Density of states near the Fermi level and substitution energy of point defects in crystals that contain tin

The density of states near the Fermi level and substitution energy shown for these 11 point defects in crystals that contain tin are calculated values, obtained with PBE in GPAW.

```
crystal    crystal structure                      defect  DOS within 0.4 eV of the Fermi level (states/eV per atom)  substitution energy (eV)
Mg2SnPCl3             P4/mmm  Al-doped, cell of 28 atoms                                                      0.145                     -0.86
Si5GeSnC5               P3m1  Al-doped, cell of 48 atoms                                                      0.097                     -0.53
Ni2AgSn              Heusler  Cu-doped, cell of 32 atoms                                                      0.572                      0.19
Ba2TaSnO6             P4/mmm  Nb-doped, cell of 40 atoms                                                      0.119                      0.21
SiGe3Sn2                P3m1  In-doped, cell of 24 atoms                                                      0.137                      0.24
AgSnSe2                 R-3m  Sb-doped, cell of 28 atoms                                                      0.272                      0.41
LiInSn          half-Heusler  Pb-doped, cell of 24 atoms                                                      0.205                      0.62
Si2Ge3Sn                P3m1  Sb-doped, cell of 24 atoms                                                      0.164                      0.67
Ge3Sn                    R3m  In-doped, cell of 28 atoms                                                      0.164                      0.69
Ge15Sn                    Cm   B-doped, cell of 32 atoms                                                      0.100                      0.97
NaSn2As2                R-3m  Si-doped, cell of 35 atoms                                                      0.305                      1.37
```

In this table, density of states near the Fermi level and substitution energy show no clear relation. The highest substitution energy in the table belongs to Si-doped NaSn2As2, at 1.37 eV, and the lowest substitution energy to Al-doped Mg2SnPCl3, at -0.86 eV. The defects are neutral, and their energies refer to atoms exchanged with the pure elements.